# Calculated values of elastic constant C11 and shear modulus for a set of crystals of four elements

For this table we calculated the elastic constant C11 and shear modulus of 13 crystals of four elements, using PET-OMat-S as implemented in UPET.

| crystal | structure | C11 (GPa) | shear modulus (GPa) |
|---|---|---|---|
| Hf2TiCN2 | P3m1 | 449 | 161 |
| Mn2CoCuSn2 | P-6m2 | 139 | 14 |
| BaHfMn2O6 | R3 | 237 | 54 |
| CoCu2Au3Sn6 | P-3m1 | 99 | 23 |
| NaLaBiI | P4/mmm | 56 | 16 |
| In5SbAs3P | R3m | 81 | 24 |
| ZrNb4C2N3 | P-6m2 | 465 | 132 |
| Nb2Fe8WMo | P3m1 | 279 | 87 |
| K2NaWF6 | Fm-3m | 82 | 19 |
| In3CuAu2Sn6 | P-3m1 | 48 | 8 |
| Mg6Zn2AlN | P4/mmm | 83 | 10 |
| Hg5TeSe2S2 | R3m | 60 | 15 |
| GaCuHg2Te4 | I-4 | 55 | 18 |

As a rule of thumb for this set, the higher the elastic constant C11, the higher the shear modulus, with some exceptions. The trend does not hold for Mn2CoCuSn2 and In5SbAs3P. Mn2CoCuSn2 has a higher elastic constant C11 than In5SbAs3P (139 GPa and 81 GPa). Its shear modulus of 14 GPa is still lower than the 24 GPa of In5SbAs3P. Mg6Zn2AlN and GaCuHg2Te4 also go against the tendency: Mg6Zn2AlN has the higher elastic constant C11 of the two (83 GPa against 55 GPa), yet its shear modulus is lower (10 GPa against 18 GPa). If you sort by shear modulus, Hf2TiCN2 comes out on top with 161 GPa, while In3CuAu2Sn6 sits at the bottom with 8 GPa. The calculations do not tell us which of these crystals can be made, and a few of them have only been studied on paper.